The values in the following table, the density and volume per atom of 14 crystals that contain silicon, were obtained from PBEsol calculations in Quantum ESPRESSO. The mean atomic mass needs no calculation of the crystal, since it follows from the formula alone.

| crystal | structure | mean atomic mass (u) | density (g/cm³) | volume per atom (Å³) |
|---|---|---|---|---|
| Si3C | Fmm2 | 24.1 | 2.623 | 15.24 |
| ZrTi7Si8 | Amm2 | 40.7 | 4.586 | 14.73 |
| VCo6Si6 | P6/mmm | 44.1 | 6.533 | 11.20 |
| NiPdSi2 | P2_1/m | 55.3 | 6.928 | 13.26 |
| WMo2Si6 | C222 | 60.5 | 7.588 | 13.23 |
| CoPt2Si6 | Immm | 68.6 | 7.784 | 14.64 |
| TiWSi2Ge2 | C2 | 72.2 | 8.353 | 14.35 |
| Pd3PtSi3Ge | Pm | 83.9 | 9.320 | 14.95 |
| Ta2Nb2SiN2 | I-4m2 | 86.3 | 10.463 | 13.69 |
| Pd4SiGe | Pmn2_1 | 87.7 | 10.099 | 14.42 |
| CaCu2SiTe4 | I-42m | 88.2 | 5.074 | 28.87 |
| TaWSi2Ge2 | F222 | 94.4 | 10.672 | 14.68 |
| AlAg12SiSb2 | Fmm2 | 99.6 | 9.470 | 17.46 |
| Ta6SiGe | Pm-3 | 148.3 | 14.899 | 16.53 |

The density ranges from 2.623 g/cm³ for Si3C up to 14.899 g/cm³ for Ta6SiGe. The density and the mean atomic mass largely go together: a higher density usually comes with a higher mean atomic mass. Not every pair fits, however. Compared with CaCu2SiTe4, CoPt2Si6 has the higher density, 7.784 g/cm³ against 5.074 g/cm³, and still its mean atomic mass of 68.6 u is lower than the 88.2 u of CaCu2SiTe4. Although the atoms of CaCu2SiTe4 are heavier, it is the less dense of the two, because they take up more room: 28.87 Å³ per atom against 14.64 Å³ for CoPt2Si6. Since density is the mean atomic mass divided by the volume per atom, the larger volume outweighs the heavier mass. Ta2Nb2SiN2 and AlAg12SiSb2 likewise break the trend: Ta2Nb2SiN2 has the higher density (10.463 g/cm³ against 9.470 g/cm³), yet its mean atomic mass of 86.3 u is lower than the 99.6 u found for AlAg12SiSb2. The lower density of AlAg12SiSb2 compared with Ta2Nb2SiN2 comes entirely from the space its atoms occupy. Its atoms are heavier on average, but its volume per atom of 17.46 Å³, against 13.69 Å³ for Ta2Nb2SiN2, more than offsets this, as density is mass per atom divided by volume per atom. If we separate the 3 crystals that contain tantalum from the rest, their mean density is 12.011 g/cm³, compared with 7.123 g/cm³ for the rest.